### Band gaps for crystals of space group Cm that contain nitrogen

I ran r2SCAN calculations in VASP for 6 crystals of space group Cm that contain nitrogen, and the table gives the resulting band gaps. The crystal structures had been relaxed with PBEsol before these calculations. The mean atomic mass requires no calculation beyond the formula itself.

```json
[
  {"crystal": "Sc4Ga3N7", "mean atomic mass (u)": 34.8, "band gap (eV)": 1.603},
  {"crystal": "YAl3N4", "mean atomic mass (u)": 28.2, "band gap (eV)": 2.984},
  {"crystal": "TaNb2N3", "mean atomic mass (u)": 68.1, "band gap (eV)": 0.000},
  {"crystal": "Y3Sc2Al3N8", "mean atomic mass (u)": 34.4, "band gap (eV)": 0.955},
  {"crystal": "ZrHf5Ga2N2", "mean atomic mass (u)": 115.1, "band gap (eV)": 0.000},
  {"crystal": "YScIn2N4", "mean atomic mass (u)": 52.4, "band gap (eV)": 1.721}
]
```

The 3 crystals that contain yttrium have a mean band gap of 1.887 eV, against 0.534 eV for the others. The band gap and the mean atomic mass broadly move in opposite directions. Crystals with a larger band gap mostly have a lower mean atomic mass. Compare YScIn2N4 with Y3Sc2Al3N8. The band gap is 1.721 eV for YScIn2N4 and 0.955 eV for Y3Sc2Al3N8, so it is larger for YScIn2N4, yet the mean atomic mass of YScIn2N4, 52.4 u, is higher than the 34.4 u of Y3Sc2Al3N8.